Each row of the table is one of 17 crystals that contain sodium. The columns hold band gap and volume per atom. These were obtained from calculations with PBEsol in the unnamed code. Calculations with PBEsol usually underestimate band gaps compared with measurements.

<table>
<tr><th>crystal</th><th>band gap (eV)</th><th>volume per atom (Å³)</th></tr>
<tr><td>RbNaCuBr4 (I-4m2)</td><td>0.000</td><td>35.38</td></tr>
<tr><td>Na4HgSb2 (R-3m)</td><td>0.656</td><td>33.22</td></tr>
<tr><td>Na2BiSbTe4 (C2/m)</td><td>0.761</td><td>31.46</td></tr>
<tr><td>Na2In (I4/mcm)</td><td>0.000</td><td>31.07</td></tr>
<tr><td>Na9Sn4 (Cmcm)</td><td>0.000</td><td>27.77</td></tr>
<tr><td>NaScBi2As2 (Pmm2)</td><td>0.000</td><td>25.11</td></tr>
<tr><td>NaLiCu2S2 (Immm)</td><td>1.501</td><td>22.05</td></tr>
<tr><td>NaCrSe2 (R-3m)</td><td>0.745</td><td>20.16</td></tr>
<tr><td>Na4Mn4As3P (Pmm2)</td><td>0.000</td><td>17.17</td></tr>
<tr><td>K3NaS2O8 (P-3m1)</td><td>5.472</td><td>14.53</td></tr>
<tr><td>NaZr2FeO6 (Amm2)</td><td>0.527</td><td>13.85</td></tr>
<tr><td>NaNbO3 (R-3)</td><td>4.123</td><td>12.81</td></tr>
<tr><td>Na3LiH4 (Pm-3m)</td><td>3.391</td><td>12.47</td></tr>
<tr><td>Na2Cu2TeO6 (C2/m)</td><td>0.752</td><td>12.40</td></tr>
<tr><td>Na4TiSnO6 (C2)</td><td>3.013</td><td>11.58</td></tr>
<tr><td>NaCrO2 (R-3m)</td><td>1.163</td><td>10.13</td></tr>
<tr><td>NaLi4F5 (I4/mmm)</td><td>7.824</td><td>9.14</td></tr>
</table>

The largest volume per atom in the table is that of RbNaCuBr4, 35.38 Å³. The smallest is that of NaLi4F5, 9.14 Å³. The data show an inverse tendency. A larger band gap generally comes with a smaller volume per atom. The tendency does not hold for every pair. For Na2BiSbTe4, the band gap is larger than for Na4Mn4As3P (0.761 eV and 0.000 eV), but the volume per atom is larger (31.46 Å³ and 17.17 Å³). The comparison of K3NaS2O8 with NaCrO2 gives another exception. K3NaS2O8 reaches the larger band gap of the two, with 5.472 eV for K3NaS2O8 and 1.163 eV for NaCrO2. For volume per atom, the value of K3NaS2O8 is larger, with 14.53 Å³ for K3NaS2O8 and 10.13 Å³ for NaCrO2. The band gap is almost equal for Na2BiSbTe4 (0.761 eV) and Na2Cu2TeO6 (0.752 eV). The volume per atom, however, is 31.46 Å³ for the first and 12.40 Å³ for the second.